The maximum zone-centre phonon frequency without LO shift and longitudinal speed of sound of 10 crystals that contain phosphorus were calculated with PET-MAD-S 1.6. The program was UPET 0.3.1. The results are in the table.

| crystal | max. phonon at Γ, no LO shift (cm⁻¹) | longitudinal speed of sound (km/s) |
|---|---|---|
| B8PN7 (Cm) | 1185 | 14.80 |
| AlB3AsP3 (P3m1) | 749 | 8.53 |
| InB3P4 (P-43m) | 668 | 7.83 |
| Ru2Mo2P3C (P3m1) | 446 | 6.89 |
| Ga5InP6 (P3m1) | 390 | 5.65 |
| Ga3In2P5 (Cm) | 366 | 5.38 |
| Al3B3Sb5P (P3m1) | 635 | 5.29 |
| AlGaTlP3 (Imm2) | 424 | 5.10 |
| Ga4SbAs2P (Pm) | 334 | 4.74 |
| GaIn5BiP5 (Pmm2) | 338 | 4.25 |

B8PN7 has the highest maximum zone-centre phonon frequency without LO shift in the table, 1185 cm⁻¹. The lowest maximum zone-centre phonon frequency without LO shift belongs to Ga4SbAs2P, with 334 cm⁻¹. The maximum zone-centre phonon frequency without LO shift and the longitudinal speed of sound mostly rise together. A crystal with a higher maximum zone-centre phonon frequency without LO shift usually has a higher longitudinal speed of sound.

The trend has exceptions. One is Al3B3Sb5P. Its maximum zone-centre phonon frequency without LO shift is 635 cm⁻¹, above the 390 cm⁻¹ of Ga5InP6. But its longitudinal speed of sound, 5.29 km/s, is lower than the 5.65 km/s of Ga5InP6. Compare AlGaTlP3 and Ga3In2P5 as well. The maximum zone-centre phonon frequency without LO shift is 424 cm⁻¹ for AlGaTlP3 and 366 cm⁻¹ for Ga3In2P5. The higher maximum zone-centre phonon frequency without LO shift thus belongs to AlGaTlP3. Even so, the longitudinal speed of sound of AlGaTlP3 (5.10 km/s) is lower than that of Ga3In2P5 (5.38 km/s). Now group the crystals. Those that contain boron number 4. Their maximum zone-centre phonon frequency without LO shift averages 809 cm⁻¹, against 383 cm⁻¹ for the others.